For 11 crystals of three elements, the c-axis lattice thermal conductivity at 300 K, elastic constant C13, Young's modulus and elastic constant C12 were calculated with PET-MAD-S 1.6. The calculations were run in UPET 0.3.1, and the results are collected in the table.

```
crystal   structure  c-axis lattice thermal conductivity at 300 K (W/(m K))  C13 (GPa)  Young's modulus (GPa)  C12 (GPa)
Al2GaN3       I-4m2                                                    88.6        149                 308.97         38
GaB2P3        I-4m2                                                    54.5         79                 249.49         44
Ge5SnN8        R-3m                                                    35.0         84                 375.12        119
Sc2InN3       P-3m1                                                    12.1         88                 316.94        102
CdZnS2        P-4m2                                                    11.7         59                  61.48         36
GaCuSe2       I-42d                                                     6.6         53                  72.96         52
ZnGeN2         R-3m                                                     4.3         86                 265.73        151
Al2HgS4         I-4                                                     2.8         36                  60.24         29
BaCd2As2      P-3m1                                                     2.4         29                  69.33         26
CaCd2As2      P-3m1                                                     2.2         28                  75.91         35
Sr2PBr         R-3m                                                     1.2         20                  50.03         21
```

Crystals with a higher c-axis lattice thermal conductivity at 300 K tend to have a higher elastic constant C13 as well. An exception is found for GaB2P3 and Sc2InN3: the c-axis lattice thermal conductivity at 300 K of GaB2P3 is higher (54.5 W/(m K) against 12.1 W/(m K)), yet its elastic constant C13 is lower (79 GPa against 88 GPa). Averaged over the 3 crystals that contain gallium, the c-axis lattice thermal conductivity at 300 K is 49.9 W/(m K). For the remaining crystals, the average is 9.0 W/(m K). The highest c-axis lattice thermal conductivity at 300 K in the table is found for Al2GaN3 (88.6 W/(m K)), the lowest for Sr2PBr (1.2 W/(m K)).